**Crystals that contain indium: calculated densities of states near the Fermi level**

The densities of states near the Fermi level in this table belong to 17 crystals that contain indium and result from calculations with rSCAN in VASP 6.6.1. All calculations use geometries relaxed beforehand with r2SCAN. The column with the mean atomic mass follows from the formula and does not depend on the calculations.

```
crystal,DOS within 0.2 eV of the Fermi level (states/eV per atom),mean atomic mass (u)
In2AgAu4Sn (Pmm2),0.32,156
In3Ni2Pd (Cmmm),0.47,95
In3Ni2Au (Cmmm),0.49,110
In4Cu5Sn (Cm),0.28,90
InAu (P4/mmm),0.26,156
In8AuSb (C222),0.42,124
In2BiAs (P-4m2),0.40,128
AlIn2Bi3 (P3m1),0.04,147
Sr2VInO6 (P4/mmm),0.08,44
Be3InBi2P (P-6m2),0.34,84
La2InRh2 (P4/mbm),0.56,120
In3Ni2Ag (Cmmm),0.49,95
Sr3Hf3In2C2 (P-4m2),0.25,105
GaIn4Sb4N (Cm),0.08,103
Be3InAs2P (P-6m2),0.29,46
In4Ni5Sn (Cm),0.64,87
Sr3Sc3In2C2 (P-4m2),0.87,65
```

Of all entries, Sr3Sc3In2C2 shows the highest density of states near the Fermi level (0.87 states/eV per atom) and AlIn2Bi3 the lowest (0.04 states/eV per atom). The density of states near the Fermi level and the mean atomic mass show no clear relation in this table. Averaged over the 4 crystals that contain nickel, the density of states near the Fermi level comes to 0.52 states/eV per atom. The other crystals give a mean of 0.32 states/eV per atom.